Here are 10 crystals of space group P-4m2 that contain iodine with their mean nearest-neighbour distance, lattice parameter c and density, calculated with PBE+D3(BJ) using VASP 6.6.1.

```
crystal	mean nearest-neighbour distance (Å)	c (Å)	density (g/cm³)
MgHgI4	2.79	12.608	5.091
ZnHgI4	2.74	12.527	5.665
CdHgI4	2.83	12.473	5.641
CuHgI4	2.69	12.150	6.033
CdHgI2Br2	2.74	11.806	5.488
HgIBr	2.75	11.695	6.159
CuIBr	2.46	11.650	5.322
HgICl	2.69	10.768	5.914
LiAlI4	2.69	9.863	4.529
HgIF	2.55	8.844	7.160
```

On the whole, the lattice parameter c rises with the mean nearest-neighbour distance in this table. Compare HgIBr with CuHgI4. The mean nearest-neighbour distance of HgIBr is larger (2.75 Å against 2.69 Å), and still its lattice parameter c of 11.695 Å is smaller than that of CuHgI4, which is 12.150 Å.